## Density and mean nearest-neighbour distance in crystals that contain nitrogen, calculated values

The density and mean nearest-neighbour distance of 12 crystals that contain nitrogen are given below. Each value is a calculated result. The calculations used PBEsol in VASP.

| crystal | density (g/cm³) | mean nearest-neighbour distance (Å) |
|---|---|---|
| CuBC4N4 (P-43m) | 1.9 | 1.280 |
| YAl2InN4 (Cm) | 4.8 | 1.962 |
| YAl7N8 (Cmmm) | 4.4 | 2.009 |
| HfV2N3 (I4/mmm) | 9.2 | 2.010 |
| ZnSnN2 (Pna2_1) | 6.6 | 2.044 |
| Ga2In2AsN3 (Cm) | 6.4 | 2.091 |
| TaCrN2 (P-6m2) | 11.5 | 2.099 |
| HfW5N6 (P-6m2) | 15.9 | 2.155 |
| Pt2BrN (P-4m2) | 12.4 | 2.160 |
| Ta3Nb3C2N4 (P-3m1) | 11.7 | 2.180 |
| HfTi3AlN3 (P-6m2) | 6.9 | 2.196 |
| Ta2Nb2PN3 (C2) | 10.8 | 2.258 |

The largest mean nearest-neighbour distance belongs to Ta2Nb2PN3, with 2.258 Å. The smallest belongs to CuBC4N4, with 1.280 Å. Crystals with a higher density mostly have a larger mean nearest-neighbour distance as well. This is a tendency, not a strict rule. Compare HfW5N6 with Ta2Nb2PN3. The density is higher for HfW5N6, at 15.9 g/cm³ against 10.8 g/cm³. The mean nearest-neighbour distance of HfW5N6, 2.155 Å, is nevertheless smaller than that of Ta2Nb2PN3, 2.258 Å. Whether each of these crystals can be made remains open. Such calculations do not answer it. Some exist only on paper.